The table below lists band gap, longitudinal speed of sound and estimated Vickers hardness for 7 crystals that contain silicon, calculated with GFN1-xTB in tblite.

| crystal | structure | band gap (eV) | longitudinal speed of sound (km/s) | estimated Vickers hardness (GPa) |
|---|---|---|---|---|
| SiGe7 | Amm2 | 0.000 | 4.8 | 4.0 |
| Si3Ge3SnC | Pmm2 | 0.000 | 5.5 | 5.8 |
| Si5Ge3 | P-43m | 0.245 | 6.4 | 6.2 |
| Si7Ge3 | R3m | 0.419 | 6.7 | 6.5 |
| Si3SnC4 | P-43m | 2.101 | 8.8 | 17.5 |
| Si3Ge5Sn2C10 | C2 | 2.191 | 7.6 | 16.2 |
| Si5SnN8 | R-3m | 2.213 | 9.9 | 26.2 |

The band gap of Si3Ge5Sn2C10 is 2.191 eV and that of Si5SnN8 is 2.213 eV, almost equal. Their longitudinal speed of sound, however, differs clearly: 7.6 km/s against 9.9 km/s. A larger band gap mostly goes together with a higher longitudinal speed of sound in this table.

One departure from this concerns Si3Ge5Sn2C10 and Si3SnC4. Although the band gap of Si3Ge5Sn2C10 is larger, at 2.191 eV against 2.101 eV, its longitudinal speed of sound is lower, at 7.6 km/s against 8.8 km/s. Of the crystals listed, 4 contain tin. Their mean band gap is 1.626 eV, while that of the others is 0.221 eV.